**Point defects in crystals that contain manganese, with calculated maximum gap near the Fermi level, outward shift of the neighbours and maximum atomic spin moment**

Values of maximum gap near the Fermi level, outward shift of the neighbours and maximum atomic spin moment for 14 point defects in crystals that contain manganese. They were calculated in VASP with PBEsol.

```
crystal    crystal structure                                             defect  max. gap near the Fermi level (eV)  mean outward shift of neighbours (Å)  max. spin moment of an atom (μB)
K6MnSe4               P6_3mc         Se vacancy (7-fold site), cell of 43 atoms                                0.84                                  0.13                              4.15
ZrMnF6                 Fm-3m                       Mn vacancy, cell of 31 atoms                                1.71                                  0.10                              3.98
MnNi3F8                 P2/m  Mn-on-Ni antisite (site 1 of 2), cell of 24 atoms                                0.68                                  0.06                              4.43
Li2MnSiO4              I-42m                Si-on-Mn antisite, cell of 32 atoms                                0.55                                 -0.21                              4.36
CsKMnH6                F-43m                        K vacancy, cell of 35 atoms                                1.36                                  0.42                              2.62
Li2MnF6             P4_2/mnm                       Li vacancy, cell of 35 atoms                                1.89                                  0.06                              2.62
MnO                     R-3m                        O vacancy, cell of 27 atoms                                0.41                                 -0.11                              4.27
MnNiO3                   R-3                       Ni vacancy, cell of 39 atoms                                0.56                                  0.07                              2.43
MnS                     R-3m                        S vacancy, cell of 27 atoms                                0.38                                 -0.24                              4.05
MgMnO2                  C2/m                Mn-on-Mg antisite, cell of 32 atoms                                0.93                                  0.05                              4.36
Ti2MnSnO6                 R3                       Mn vacancy, cell of 39 atoms                                0.89                                  0.19                              4.39
Lu2MnS4               spinel                       Lu vacancy, cell of 27 atoms                                0.57                                  0.11                              4.06
MnRh2O4               spinel                        O vacancy, cell of 27 atoms                                0.36                                 -0.14                              4.28
TiMnO3                   R-3                Ti-on-Mn antisite, cell of 40 atoms                                0.62                                 -0.08                              4.22
```

There is a tendency here. Crystals with a larger maximum gap near the Fermi level usually have a larger outward shift of the neighbours. Compare the Mn-on-Mg antisite in MgMnO2 with the Lu vacancy in Lu2MnS4. The Mn-on-Mg antisite in MgMnO2 has the larger maximum gap near the Fermi level (0.93 eV against 0.57 eV), but its outward shift of the neighbours is smaller (0.05 Å against 0.11 Å).